### Maximum atomic spin moment, density of states near the Fermi level and outward shift of the neighbours for a set of point defects in crystals that contain manganese

The table below lists the maximum atomic spin moment, density of states near the Fermi level and outward shift of the neighbours of 13 point defects in crystals that contain manganese. I calculated all values with PBEsol in the unnamed plane-wave code.

\begin{tabular}{lrrrrr}
\hline
crystal & crystal structure & defect & max. spin moment of an atom (μB) & DOS within 0.4 eV of the Fermi level (states/eV per atom) & mean outward shift of neighbours (Å) \\
\hline
MnCdSeS & R3m & Se vacancy, cell of 31 atoms & 4.149 & 0.2 & -0.21 \\
MnPt7 & Fm-3m & Pt vacancy (site 1 of 3), cell of 31 atoms & 3.882 & 1.1 & -0.06 \\
MnPd5Si & P4/mmm & Mn-on-Si antisite, cell of 28 atoms & 3.848 & 0.6 & 0.05 \\
TiMnRh2 & Heusler & Mn-on-Rh antisite, cell of 32 atoms & 3.638 & 0.6 & -0.06 \\
Mn3Ni2Si & Fd-3m & Ni vacancy, cell of 23 atoms & 3.239 & 0.8 & -0.04 \\
MnFe2Ni5 & C222 & Fe vacancy, cell of 31 atoms & 3.024 & 1.1 & -0.03 \\
MnCo4Ni3 & P-4m2 & Ni vacancy (next to 8 Co, 2 Mn and 2 Ni), cell of 31 atoms & 2.771 & 1.3 & -0.03 \\
Ta2V3Mn & R-3m & Mn-on-Ta antisite, cell of 24 atoms & 2.484 & 0.7 & -0.01 \\
MnFe6Co & Amm2 & Co-on-Fe antisite (site 4 of 4), cell of 32 atoms & 2.332 & 1.0 & 0.00 \\
MnFe3 & P4/mmm & Fe-on-Mn antisite, cell of 32 atoms & 2.330 & 1.1 & 0.00 \\
MnCrO4 & Cmmm & O vacancy (next to 1 Cr and 2 Mn), cell of 23 atoms & 2.275 & 0.4 & 0.17 \\
Mn2Co2N & Cmmm & Mn vacancy, cell of 24 atoms & 2.068 & 1.0 & 0.07 \\
MnSi & P2\_13 & Si vacancy, cell of 31 atoms & 1.788 & 0.8 & -0.03 \\
\hline
\end{tabular}

No crystal in the table has an outward shift of the neighbours above that of the O vacancy in MnCrO4 (0.17 Å) or below that of the Se vacancy in MnCdSeS (−0.21 Å). As a rule, where the outward shift of the neighbours is larger, the maximum atomic spin moment is smaller. Among the exceptions I count the Mn-on-Si antisite in MnPd5Si and the Si vacancy in MnSi. Here the crystal with the larger outward shift of the neighbours, the Mn-on-Si antisite in MnPd5Si (0.05 Å against −0.03 Å), has the larger maximum atomic spin moment (3.848 μB against 1.788 μB).